# Computed effective electron mass, band gap, lattice parameter a and effective hole mass, crystals of space group P3m1 that contain sulfur

The table lists effective electron mass, band gap, lattice parameter a and effective hole mass for 8 crystals of space group P3m1 that contain sulfur, calculated with rev-vdW-DF2 in CP2K.

| crystal | electron mass (mₑ) | band gap (eV) | a (Å) | hole mass (mₑ) |
|---|---|---|---|---|
| HfTiS4 | 0.94 | 0.356 | 3.52 | 0.23 |
| PtSnS4 | 0.54 | 0.554 | 3.65 | 1.02 |
| Al4Se3S | 0.79 | 1.247 | 3.73 | 0.44 |
| ScCuS2 | 0.74 | 0.888 | 3.73 | 0.49 |
| Hf4Se7S | 0.46 | 0.431 | 3.73 | 0.27 |
| HfSn2Se3S3 | 0.46 | 0.364 | 3.77 | 0.28 |
| GeBi3SbS7 | 0.22 | 0.485 | 4.01 | 0.32 |
| Zn2Cd2SeS3 | 0.11 | 0.930 | 4.05 | 0.30 |

The band gap is largest for Al4Se3S and smallest for HfTiS4, at 1.247 eV and 0.356 eV. In most cases a larger effective hole mass comes with a larger band gap. PtSnS4 and Al4Se3S run against this: PtSnS4 has the larger effective hole mass (1.02 mₑ against 0.44 mₑ), yet its band gap is smaller, 0.554 eV against 1.247 eV. Averaged over the 3 crystals that contain hafnium, the band gap is 0.384 eV, against 0.821 eV for the remaining ones.